For each of 6 point defects in crystals that contain calcium, the table shows the maximum gap near the Fermi level, maximum shift of a host atom and outward shift of the neighbours. These are calculated values (PBE, VASP 6.6.1).

```
crystal   crystal structure                                                                defect  max. gap near the Fermi level (eV)  max. shift of a host atom (Å)  mean outward shift of neighbours (Å)
CaMgC4                   Cm                             C vacancy (site 4 of 4), cell of 23 atoms                                 0.5                            0.8                                  -0.8
CaPtO3                 Cmcm                                          Pt vacancy, cell of 29 atoms                                 0.6                            0.6                                   0.2
CaMn2O4                C2/c                            Mn vacancy (site 1 of 2), cell of 27 atoms                                 0.6                            1.3                                   0.4
CaMgAsBr               Pmm2                                          As vacancy, cell of 31 atoms                                 0.6                            0.4                                  -0.3
CaS                    R-3m  S vacancy, +1.2% biaxial strain in the (111) plane, cell of 31 atoms                                 2.0                            0.0                                   0.0
Ca3PbF8               Pm-3m                                           F vacancy, cell of 23 atoms                                 3.5                            0.3                                   0.0
```

Crystals with a larger maximum shift of a host atom tend to have a smaller maximum gap near the Fermi level. The Mn vacancy in CaMn2O4 and the C vacancy in CaMgC4 run the other way. The maximum shift of a host atom of the Mn vacancy in CaMn2O4, at 1.3 Å, is larger than the 0.8 Å of the C vacancy in CaMgC4, yet the maximum gap near the Fermi level of the Mn vacancy in CaMn2O4 is larger, at 0.6 eV against 0.5 eV.